w2dynamics 1.1.5 on the bands of Quantum ESPRESSO 7.5 calculations with PBEsol+DMFT gave the Sommerfeld coefficient and maximum instantaneous d-shell moment of the 18 crystals that contain titanium set out in the table. The geometries used here come from an earlier relaxation with r2SCAN. DMFT describes the paramagnet at 600 K.

| crystal | structure | Sommerfeld coefficient γ (mJ/(K²·mol of atoms)) | max. instantaneous moment of a d shell (μB) |
|---|---|---|---|
| TiB2 | P6/mmm | 0.340 | 1.55 |
| ZrTiWSi6 | P2 | 0.619 | 1.63 |
| TiNbAlC | P-3m1 | 0.723 | 1.69 |
| Ti4C3O | Cmmm | 0.748 | 1.50 |
| TiTaVN3 | P-6 | 0.799 | 1.72 |
| Ti3GaC2 | P6_3/mmc | 0.810 | 1.53 |
| ZrTi2N3 | I4/mmm | 1.097 | 1.44 |
| TiAl5Ir | P4/mmm | 1.117 | 1.66 |
| Zr2HfTiN2 | Amm2 | 1.305 | 1.50 |
| TiVB2 | Amm2 | 1.383 | 1.80 |
| TiN | P6_3/mmc | 1.422 | 1.44 |
| LaTiO3 | Pnma | 2.436 | 1.35 |
| TiVN2 | P-3m1 | 3.093 | 1.98 |
| Ti3AsO2 | P-3m1 | 3.185 | 1.59 |
| TiTa | WC type | 3.909 | 1.64 |
| TiTa | P-3m1 | 4.096 | 1.66 |
| TiAlCu | Imma | 5.397 | 1.72 |
| TiCo3 | Cu3Au type | 6.174 | 1.62 |

No obvious pattern links the maximum instantaneous d-shell moment of these crystals to their Sommerfeld coefficient. The 3 crystals that contain vanadium have a mean maximum instantaneous d-shell moment of 1.83 μB, against 1.57 μB for the others. For maximum instantaneous d-shell moment, the extremes are TiVN2 at 1.98 μB and LaTiO3 at 1.35 μB, the former being the largest and the latter the smallest in the set.